Results for films with (100) faces that contain oxygen: band gap and ionisation energy

For 10 films with (100) faces that contain oxygen, the band gap and ionisation energy were calculated with HSE06 using the unnamed code, and the results are given below.

| crystal | crystal structure | film | band gap (eV) | ionisation energy (eV) |
|---|---|---|---|---|
| ZnGeO3(100) | Pnma | 7.6 Å | 3.24 | 7.6 |
| TeO2(100) | P2_12_12_1 | 4.3 Å | 4.84 | 6.9 |
| Pb3O4(100) | Pbam | 17.0 Å | 2.21 | 6.6 |
| Ca2SnO4(100) | Pbam | 8.6 Å | 2.95 | 6.5 |
| Zn2GaNO2(100) | Cmc2_1 | 14.4 Å | 2.77 | 6.3 |
| ZnAlNO(100) | Pca2_1 | 5.5 Å | 3.30 | 6.0 |
| Sr2TiO4(100) | I4/mmm | 9.7 Å | 3.32 | 4.8 |
| Ba2Cu2O3(100) | C2/m | 19.4 Å | 3.22 | 4.4 |
| Ba2ZrO4(100) | I4/mmm | 6.3 Å | 3.31 | 4.4 |
| Sr3SiO(100) | Pnma | 10.6 Å | 0.45 | 2.0 |

No clear relation between band gap and ionisation energy was seen in this table.